**Table of density of states near the Fermi level, mean nearest-neighbour distance and work function for films that contain nickel**

This table holds calculated values of the density of states near the Fermi level, mean nearest-neighbour distance and work function for 11 films that contain nickel. The calculations were done in VASP at the PBEsol level.

```
crystal           crystal structure                     film  DOS within 0.2 eV of the Fermi level (states/eV per atom)  mean nearest-neighbour distance (Å)  work function (eV)
Al3Ni(010)                     Pnma                   11.0 Å                                                       0.35                                 2.40               3.872
Zr2NiPt(010)                   Amm2                    5.1 Å                                                       0.77                                 2.64               3.934
CeNi2B2C(100)                I4/mmm                    3.6 Å                                                       1.53                                 1.81               4.143
Al5CoNi2Rh2(100)               C2/m                    5.9 Å                                                       0.31                                 2.39               4.256
CoNiSbI(11-20)                 P3m1                    3.9 Å                                                       0.95                                 2.48               4.299
CoNi3Si4(001)                     –  11 Å, Co at the surface                                                       0.36                                 2.25               4.542
NiSi(001)                      Pmmn                   14.0 Å                                                       0.41                                 2.33               4.598
NiPtSi2(010)                      –  11 Å, Si at the surface                                                       0.34                                 2.33               4.932
Co3Ni2Si10(100)                C2/m                   10.9 Å                                                       0.38                                 2.27               4.982
CoNiSi4(110)               I4_1/amd                    7.5 Å                                                       0.42                                 2.30               5.047
NiCu3Au2(010)                     –  11 Å, Au at the surface                                                       0.37                                 2.50               5.212
```

Among these crystals, CeNi2B2C(100) has the highest density of states near the Fermi level, at 1.53 states/eV per atom, and Al5CoNi2Rh2(100) the lowest density of states near the Fermi level, at 0.31 states/eV per atom. If we compare the work function with the density of states near the Fermi level, no consistent pattern appears for these crystals. Averaged over the 5 crystals that contain silicon, the density of states near the Fermi level is 0.38 states/eV per atom, compared with 0.71 states/eV per atom for the remaining crystals. The work function of Al5CoNi2Rh2(100) (4.256 eV) is close to that of CoNiSbI(11-20) (4.299 eV). Their density of states near the Fermi level, however, is quite different, 0.31 states/eV per atom for Al5CoNi2Rh2(100) and 0.95 states/eV per atom for CoNiSbI(11-20).